## Computed volume per atom and bulk modulus for crystals of three elements

For 12 crystals of three elements, the table gives the volume per atom and bulk modulus. The calculations used MACE-MPA-0 as implemented in MACE.

```
crystal           volume per atom (Å³)  bulk modulus (GPa)
MgCdTe2 (I-42d)                 35.675               32.66
Pb2SeS (Imma)                   28.768               46.40
CoPdSn4 (P4/mmm)                21.784               79.44
AgIrGe2 (Pmn2_1)                17.130              117.57
TiCu2Mo (Pmn2_1)                14.129              153.69
YScN2 (P4/mmm)                  13.289              183.63
Ga3InN4 (Cm)                    12.635              141.17
VMnSi2 (P2_1)                   12.500              141.61
Co5NiPt2 (Immm)                 12.378              219.52
Ta3NbO8 (C2/m)                  12.059              233.09
HfTa2O6 (I4/mmm)                10.586              294.56
Ga3AlN4 (R-3m)                   9.374              211.54
```

There is a tendency for the bulk modulus to decrease as the volume per atom increases. TiCu2Mo and Ga3InN4 go against this tendency. The volume per atom of TiCu2Mo is larger (14.129 Å³ against 12.635 Å³), yet its bulk modulus is higher (153.69 GPa against 141.17 GPa). YScN2 and VMnSi2 are also an exception. YScN2 has the larger volume per atom (13.289 Å³ against 12.500 Å³), yet its bulk modulus is higher (183.63 GPa against 141.61 GPa).